**Crystals of space group P4/mmm: Fermi velocity, elastic constant C13 and elastic constant C44**

Here are Fermi velocity, elastic constant C13 and elastic constant C44 for 10 crystals of space group P4/mmm. None of these are measured. They were calculated with HSE06 in the unnamed plane-wave code.

| crystal | mean Fermi velocity (×10⁵ m/s) | C13 (GPa) | C44 (GPa) |
|---|---|---|---|
| La2CuAg | 5.775 | 38.59 | 22 |
| La2CdCu | 3.677 | 36.58 | 28 |
| Ti2AlMo | 4.873 | 94.93 | 44 |
| NbAu3 | 7.340 | 144.57 | 65 |
| NbRuMo2 | 4.578 | 201.87 | 96 |
| Ta3In | 4.850 | 122.17 | 107 |
| TiAl | 5.437 | 82.39 | 125 |
| AlCu2W | 8.659 | 150.55 | 154 |
| NbCo2Rh | 5.149 | 181.24 | 193 |
| NbRhIr2 | 7.769 | 228.91 | 260 |

- Elastic constant C13 and elastic constant C44 tend to go together. Where the elastic constant C13 is higher, the elastic constant C44 is usually higher too.
- Compare NbAu3 with TiAl. NbAu3 has the higher elastic constant C13: 144.57 GPa against 82.39 GPa. Its elastic constant C44 is lower, though: 65 GPa against 125 GPa.
- The elastic constant C44 ranges from 22 GPa for La2CuAg to 260 GPa for NbRhIr2.